# The band gaps of crystals of space group P-4m2

The table lists the band gaps of 9 crystals of space group P-4m2. The values were calculated with PBE in GPAW. The geometries come from an earlier relaxation with LDA. The column for mean atomic mass is taken from the formula of each crystal. It is not a calculated result.

```
crystal     band gap (eV)  mean atomic mass (u)
ScTaO4               2.58                 48.32
YTaO4                2.38                 55.64
LaTaO4               2.01                 63.98
ScNbO4               1.87                 33.64
In2AsP               0.31                 83.88
ZrTiS4               0.21                 44.56
TiNbO4               0.00                 34.13
MnZn3Be3Co           0.00                 42.13
In2SbP               0.00                 95.59
```

The mean atomic mass does not follow the band gap in any clear way here. Averaged over the 3 crystals that contain tantalum, the band gap is 2.32 eV. Averaged over the others, it is 0.40 eV.